## Minimum optical phonon frequency, elastic constant C11 and volume per atom of crystals of space group R3m

The table holds the minimum optical phonon frequency, elastic constant C11 and volume per atom of 12 crystals of space group R3m. All values are my own calculations with PBEsol, run in the unnamed plane-wave code.

| crystal | min. optical phonon at Γ (cm⁻¹) | C11 (GPa) | volume per atom (Å³) |
|---|---|---|---|
| GaIn6Sb7 | 20 | 75.6 | 33.8 |
| Zn2Cd3Te5 | 22 | 68.7 | 31.6 |
| AlIn4Sb5 | 25 | 77.2 | 33.5 |
| AlGa2In2As5 | 34 | 111.7 | 24.9 |
| Al4CdAs4Se | 35 | 117.9 | 23.7 |
| Al2In3P5 | 41 | 129.1 | 23.3 |
| InAgSn | 42 | 60.7 | 22.6 |
| AlGa2In2P5 | 42 | 136.7 | 22.2 |
| Ga5AsP4 | 51 | 158.2 | 20.6 |
| AlGa4P2N3 | 62 | 221.2 | 14.4 |
| Hf2GeSn | 96 | 120.0 | 21.8 |
| TaMoCN | 147 | 522.1 | 10.6 |

The highest minimum optical phonon frequency here belongs to TaMoCN, at 147 cm⁻¹. At the other end is GaIn6Sb7, with 20 cm⁻¹. Where the minimum optical phonon frequency is higher, the volume per atom tends to be smaller, with some exceptions.

AlIn4Sb5 does not fit this: its minimum optical phonon frequency is higher than that of Zn2Cd3Te5 (25 cm⁻¹ against 22 cm⁻¹), yet its volume per atom is larger (33.5 Å³ against 31.6 Å³). Mean minimum optical phonon frequency: 34 cm⁻¹ over the 6 crystals that contain indium, 69 cm⁻¹ over the rest.